**Calculated Grüneisen parameter, Poisson's ratio and band gap for crystals that contain calcium**

Listed below are 9 crystals that contain calcium together with their Grüneisen parameter, Poisson's ratio and band gap, each obtained from a PBEsol calculation in Quantum ESPRESSO 7.5.

| crystal | structure | Grüneisen parameter at 300 K | Poisson's ratio | band gap (eV) |
|---|---|---|---|---|
| CaAl2Si2 | P-3m1 | 1.18 | 0.237 | 0.000 |
| CaB6 | Pm-3m | 1.14 | 0.268 | 0.000 |
| Ca2N | R-3m | 0.68 | 0.310 | 0.000 |
| CaCd | CsCl type | 1.47 | 0.253 | 0.000 |
| SrCa2SbN | P4/mmm | 1.40 | 0.174 | 0.163 |
| SrCaBrN | P2/m | 1.60 | 0.245 | 1.925 |
| Ca2SeS | P4/mmm | 1.51 | 0.225 | 1.995 |
| CaO | rock salt | 1.61 | 0.219 | 3.550 |
| CaPbF4 | P4/mmm | 2.10 | 0.329 | 4.332 |

As a rule, though not without exceptions, the crystals with a larger band gap are also those with a larger Grüneisen parameter. One departure from the trend involves SrCa2SbN and CaCd. The band gap is 0.163 eV for SrCa2SbN and 0.000 eV for CaCd, whereas the Grüneisen parameter is 1.40 and 1.47 respectively, so the Grüneisen parameter of SrCa2SbN is smaller despite its larger band gap.